### Crystals of space group P6/mmm that contain gallium: density and elastic constant C11

The table below lists the density and elastic constant C11 of 6 crystals of space group P6/mmm that contain gallium, as calculated with PET-MAD-S 1.6 in UPET.

```
crystal,density (g/cm³),C11 (GPa)
NaAlGa3,4.43,61.31
LiGa2,4.85,132.69
SrGa2,4.95,111.11
YGa2,6.11,165.25
NbGa2,8.12,124.53
La2Al3Ga3Pt4,10.07,165.78
```

The extremes of the density in this set are La2Al3Ga3Pt4, at 10.07 g/cm³, and NaAlGa3, at 4.43 g/cm³, the former being the highest and the latter the lowest. As a rule, those crystals whose density is higher also have an elastic constant C11 that is higher. Not every pair follows the trend. SrGa2, whose density is higher than that of LiGa2 (4.95 g/cm³ versus 4.85 g/cm³), has an elastic constant C11 of 111.11 GPa, which is lower than the 132.69 GPa found for LiGa2.